Calculated minimum direct gap, electron affinity and ionisation energy for single layers

For 6 single layers, the minimum direct gap, electron affinity and ionisation energy were calculated with PBE+D3(BJ) using CP2K. The results are collected in the following table. All calculations used structures that had previously been relaxed with PBE.

```
crystal    minimum direct gap (eV)  electron affinity (eV)  ionisation energy (eV)
AlInCdSe4                      0.4                     4.7                   5.071
Cd2SnBr6                       2.9                     4.0                   6.675
ZnHgI4                         2.1                     4.2                   6.260
ZnHgBr4                        2.1                     4.8                   6.923
Zn2SnBr6                       2.9                     3.7                   6.530
Hg2SnBr6                       1.8                     5.0                   6.640
```

As a rule, though not without exceptions, a larger electron affinity is accompanied by a smaller minimum direct gap. A counterexample is provided by ZnHgBr4 and AlInCdSe4. The former has the larger electron affinity, 4.8 eV as opposed to 4.7 eV, but the larger minimum direct gap, 2.1 eV as opposed to 0.4 eV. Averaged over the 3 crystals that contain tin, the minimum direct gap is 2.5 eV. The average for the other crystals is 1.5 eV.